## Net spin moments per atom of crystals of 5 elements

This table covers 16 crystals of 5 elements. It gives their net spin moments per atom, calculated with PBE. The program was SIESTA. The mean atomic mass is taken directly from the formula.

| crystal | structure | mean atomic mass (u) | net moment per atom (μB) |
|---|---|---|---|
| BaYCuAgO5 | P4mm | 53.07 | 0.00 |
| SrCaTiRuO6 | Pmmm | 37.26 | 0.02 |
| ZrHfTiNbO8 | I-4 | 44.87 | 0.03 |
| BaSrTiRuO6 | P4mm | 46.99 | 0.07 |
| Na2NiH4Se2O10 | P-1 | 22.45 | 0.11 |
| Ba2Ti2Co2As4O | I4/mmm | 73.09 | 0.11 |
| Ba2Sr2RhIrO8 | Amm2 | 62.36 | 0.14 |
| Ba2Ca2TiRuO8 | Amm2 | 45.12 | 0.14 |
| Ti2WMoC2N2 | Pm | 53.45 | 0.17 |
| Y4Ti2MnCuO12 | P-1 | 38.09 | 0.20 |
| BaNbCrPbO6 | F-43m | 58.54 | 0.30 |
| MnSnSbAsO8 | Cm | 41.53 | 0.41 |
| AlGaCo2Ag2O6 | Pmm2 | 43.86 | 0.51 |
| MnH4BrClO2 | Cm | 22.92 | 0.56 |
| MgMn6AlGa2As3 | P-6m2 | 57.32 | 0.98 |
| MnFeCo2Ni2Pd2 | Pmmm | 69.86 | 1.48 |

In this table the mean atomic mass and the net spin moment per atom show no clear relation.